Crystals that contain germanium: minimum direct gaps

For 16 crystals that contain germanium we compute the minimum direct gaps with r2SCAN, using VASP, and collect the results in the table below. All structures enter these calculations after a prior relaxation with PBEsol. We derive the mean atomic mass from the formula alone, not from the calculations.

| crystal | structure | minimum direct gap (eV) | mean atomic mass (u) |
|---|---|---|---|
| Li2ZnGeO4 | C2/m | 3.554 | 26.99 |
| TiGeO4 | I4_1/a | 3.039 | 30.75 |
| Si2GeSnO8 | P1 | 3.798 | 31.29 |
| ZrGe2O6 | C222 | 4.900 | 36.94 |
| ZnCdGe2O6 | R3 | 2.760 | 41.90 |
| Si2Ge | Cm | 1.239 | 42.93 |
| Y2HfGeO7 | Cm | 5.011 | 49.18 |
| SiGe | I-4m2 | 0.745 | 50.36 |
| Hf2TiGeO8 | P-42m | 3.306 | 50.46 |
| Zn2GePbO6 | R3 | 0.708 | 50.66 |
| HfGeO4 | P-42_1m | 3.119 | 52.52 |
| Si3Ge3SnC | Cm | 0.410 | 54.11 |
| Ge2SeS | Pmc2_1 | 1.123 | 64.07 |
| Si2Ge3Sn | P3m1 | 0.228 | 65.46 |
| ZnCu2GeSe4 | I-4 | 0.288 | 72.62 |
| Ge4Te2SeS | Cm | 0.519 | 82.09 |

The minimum direct gap and the mean atomic mass largely run against each other: where the minimum direct gap is larger, the mean atomic mass is usually lower. Compare Y2HfGeO7 with TiGeO4. The minimum direct gap of Y2HfGeO7 is larger (5.011 eV against 3.039 eV), while its mean atomic mass is higher (49.18 u against 30.75 u). Another exception involves Hf2TiGeO8 and ZnCdGe2O6. Although Hf2TiGeO8 has the larger minimum direct gap of the two, 3.306 eV compared with 2.760 eV, its mean atomic mass (50.46 u) is higher than that of ZnCdGe2O6 (41.90 u). For the 9 crystals that contain oxygen, the minimum direct gap averages 3.355 eV. The remaining crystals average 0.650 eV. The minimum direct gap spans a range from 0.228 eV for Si2Ge3Sn to 5.011 eV for Y2HfGeO7.